Minimum direct gap and surface energy for a set of films with (001) faces

PBEsol calculations in the unnamed code gave the minimum direct gap and surface energy listed here for 7 films with (001) faces.

| crystal | crystal structure | film | minimum direct gap (eV) | surface energy (J/m²) |
|---|---|---|---|---|
| GeO2(001) | P4_12_12 | 18.0 Å | 2.087 | 1.54 |
| SnO2(001) | Pbcn | 5.2 Å | 0.998 | 1.40 |
| Ca2PN3(001) | Cmce | 5.6 Å | 2.337 | 1.23 |
| HfGeO4(001) | I4_1/a | 10.5 Å | 3.897 | 1.13 |
| ThGeO4(001) | I4_1/a | 14.3 Å | 3.756 | 1.01 |
| Sr2NF(001) | Fd-3m | 5.3 Å | 0.695 | 0.49 |
| KNa2SbS4(001) | I-42m | 7.8 Å | 2.355 | 0.21 |

In this table, surface energy and minimum direct gap show no clear relation. At the extremes of surface energy stand GeO2(001) with 1.54 J/m² and KNa2SbS4(001) with 0.21 J/m². Averaged over the 4 crystals that contain oxygen, the surface energy is 1.27 J/m², against 0.64 J/m² for the remainder.